## A comparison of formation energy and maximum atomic spin moment among crystals of three elements

This screening covered 7 crystals of three elements. Their formation energy and maximum atomic spin moment were computed with PBE in SIESTA and are collected in the table. The mean atomic mass is not a calculated result. It follows directly from the chemical formula.

| crystal | structure | formation energy (eV/atom) | max. spin moment of an atom (μB) | mean atomic mass (u) |
|---|---|---|---|---|
| Cd5CoO6 | P3m1 | -0.9444 | 2.659 | 59.75 |
| Zn5FeO6 | Cm | -1.4091 | 3.708 | 39.89 |
| Li8CoO6 | P6_3cm | -1.7155 | 2.968 | 14.03 |
| Zn4CuO5 | R3m | -1.2221 | 0.000 | 40.51 |
| FeCoPd2 | Pmmm | -0.0066 | 3.110 | 81.90 |
| LaFeTe3 | cubic perovskite | -0.4057 | 2.603 | 115.51 |
| BiFeO3 | P4mm | -1.2286 | 3.962 | 62.56 |

The formation energy ranges from -1.7155 eV/atom for Li8CoO6 to -0.0066 eV/atom for FeCoPd2. Sorting the table by formation energy shows the mean atomic mass mostly increasing along with it. The trend has exceptions. Cd5CoO6 has a higher formation energy than BiFeO3 (-0.9444 eV/atom against -1.2286 eV/atom), yet its mean atomic mass, 59.75 u, is lower than that of BiFeO3, 62.56 u. If we split the table into crystals that contain iron and those that do not, the 4 in the first group have a mean formation energy of -0.7625 eV/atom and the rest a mean of -1.2940 eV/atom.